Using GPAW with PBE0@PBE, I calculated the minimum direct gaps of 13 crystals of space group I4/mmm, and these are the values. I used structures that had been relaxed beforehand with r2SCAN. The mean atomic mass requires no calculation beyond the formula itself.

\begin{tabular}{lrr}
\hline
crystal & minimum direct gap (eV) & mean atomic mass (u) \\
\hline
CaS2 & 3.25 & 34.73 \\
Ca3H2I4 & 4.99 & 69.98 \\
Ba4Sb2O & 1.85 & 115.55 \\
BaSr2Hf4PbO12 & 6.04 & 71.29 \\
Na3BrCl2 & 6.70 & 36.63 \\
RbAgO & 3.72 & 69.78 \\
Nb2O5 & 3.58 & 37.97 \\
CaO2 & 6.10 & 24.03 \\
Li3ICl2 & 6.71 & 36.44 \\
BaO2 & 4.72 & 56.44 \\
BaLi2Ta2O7 & 5.04 & 52.09 \\
Ca4CBr4 & 1.67 & 54.66 \\
Ca4CCl4 & 2.37 & 34.90 \\
\hline
\end{tabular}

The minimum direct gap and the mean atomic mass do not appear to be related in any clear way here. At the top of the range in minimum direct gap is Li3ICl2 with 6.71 eV, at the bottom Ca4CBr4 with 1.67 eV. For BaSr2Hf4PbO12 the minimum direct gap is 6.04 eV and the mean atomic mass 71.29 u. For CaO2 the minimum direct gap is similar at 6.10 eV, but the mean atomic mass is clearly different at 24.03 u.